CP2K 2026.2 calculations with PBEsol give the density, bulk modulus, elastic constant C44 and formation energy of the 15 crystals of three elements listed here.

\begin{tabular}{lrrrrr}
\hline
crystal & structure & density (g/cm³) & bulk modulus (GPa) & C44 (GPa) & formation energy (eV/atom) \\
\hline
RbClO4 & P4\_2/nmc & 2.9 & 14.4 & 2 & -0.64 \\
PdSnBr6 & R-3 & 5.1 & 27.1 & 15 & -0.60 \\
Ca3La3Cd2 & R-3m & 4.9 & 27.5 & 10 & -0.07 \\
Ba3InO & Pm-3m & 5.4 & 35.9 & 21 & -1.27 \\
Sr3PCl3 & Pm-3m & 3.1 & 36.2 & 16 & -2.04 \\
LaTlSe2 & R-3m & 6.6 & 40.2 & 27 & -1.37 \\
Sr3SnO & Pm-3m & 4.9 & 46.3 & 40 & -1.54 \\
LiSbSe2 & I4\_1/amd & 5.1 & 48.3 & 21 & -0.63 \\
Ca3SnO & Pm-3m & 3.8 & 57.0 & 53 & -1.67 \\
LuPdSb & half-Heusler & 9.9 & 102.7 & 56 & -1.06 \\
YPtP & half-Heusler & 8.6 & 122.1 & 18 & -1.11 \\
VNiSb & half-Heusler & 7.6 & 134.7 & 47 & -0.06 \\
PbZrO3 & cubic perovskite & 7.9 & 169.1 & 69 & -2.49 \\
PtMoSi & half-Heusler & 10.4 & 205.5 & 12 & 0.04 \\
VCoSi & half-Heusler & 5.9 & 210.8 & 118 & -0.57 \\
\hline
\end{tabular}

Crystals with a higher density mostly have a higher bulk modulus as well. One departure: Ba3InO exceeds Ca3SnO in density (5.4 g/cm³ against 3.8 g/cm³), while its bulk modulus of 35.9 GPa is lower than the 57.0 GPa of Ca3SnO. The bulk modulus ranges from 14.4 GPa for RbClO4 to 210.8 GPa for VCoSi.